Results for point defects in crystals that contain tin: defect formation energy, outward shift of the neighbours and gap between filled and empty levels

With r2SCAN+D3(BJ) in the unnamed plane-wave code, the defect formation energy, outward shift of the neighbours and gap between filled and empty levels were calculated for 6 point defects in crystals that contain tin, and the table collects the results.

\begin{tabular}{lrrrrr}
\hline
crystal & crystal structure & defect & defect formation energy (eV) & mean outward shift of neighbours (Å) & gap between filled and empty levels (eV) \\
\hline
Al4SnO8 & C2/m & O vacancy (next to 4 Al), cell of 38 atoms & 7.285 & 0.0 & 2.650 \\
SnPbO3 & Cmcm & O vacancy (site 2 of 2), cell of 29 atoms & 4.285 & 0.0 & 1.524 \\
Sn2SeS3 & P-3m1 & Se-on-Sn antisite (next to 4 S and 2 Se), cell of 36 atoms & 2.376 & 0.0 & 1.470 \\
PtSnSe2S2 & P3m1 & Sn-on-Se antisite (next to 3 Pt), cell of 24 atoms & 1.152 & 0.0 & 0.000 \\
TiSnSeS3 & P3m1 & Ti-on-Sn antisite (next to 6 S), cell of 36 atoms & -2.400 & -0.1 & 0.000 \\
HfSn2SeS5 & P3m1 & Hf-on-Sn antisite (next to 6 S), cell of 36 atoms & -3.301 & 0.0 & 0.583 \\
\hline
\end{tabular}

On the whole, the gap between filled and empty levels rises with the defect formation energy, though not in every case. A counterexample is the Sn-on-Se antisite in PtSnSe2S2, whose defect formation energy of 1.152 eV is higher than the −3.301 eV of the Hf-on-Sn antisite in HfSn2SeS5, while its gap between filled and empty levels, 0.000 eV, is smaller than the 0.583 eV found for the Hf-on-Sn antisite in HfSn2SeS5.

All defects are taken as neutral, with energies for atoms exchanged with the pure elements.